Computed formation energy and maximum zone-centre phonon frequency without LO shift for crystals that contain tantalum

The table covers 8 crystals that contain tantalum. Each row gives the formation energy and maximum zone-centre phonon frequency without LO shift as calculated with MACE-MPA-0 in MACE 0.3.16.

| crystal | formation energy (eV/atom) | max. phonon at Γ, no LO shift (cm⁻¹) |
|---|---|---|
| TaNbV2Si4 (Pmmm) | -0.2387 | 354 |
| YTaS4 (P-4m2) | -1.1041 | 314 |
| LuTaO4 (P-4m2) | -3.2892 | 657 |
| TiTaAl2 (Cmmm) | -0.3296 | 272 |
| Sr2ScTaO6 (C2/c) | -3.3653 | 790 |
| TaWN2 (Pmm2) | -0.6472 | 525 |
| TaAlAgRu (F-43m) | -0.1001 | 235 |
| Ta3Nb3Sn2 (R32) | -0.1325 | 141 |

The formation energy and the maximum zone-centre phonon frequency without LO shift tend to move in opposite directions in this table. Compare TaNbV2Si4 with YTaS4: at -0.2387 eV/atom against -1.1041 eV/atom, the formation energy of TaNbV2Si4 is higher, while its maximum zone-centre phonon frequency without LO shift of 354 cm⁻¹ is higher than the 314 cm⁻¹ of YTaS4.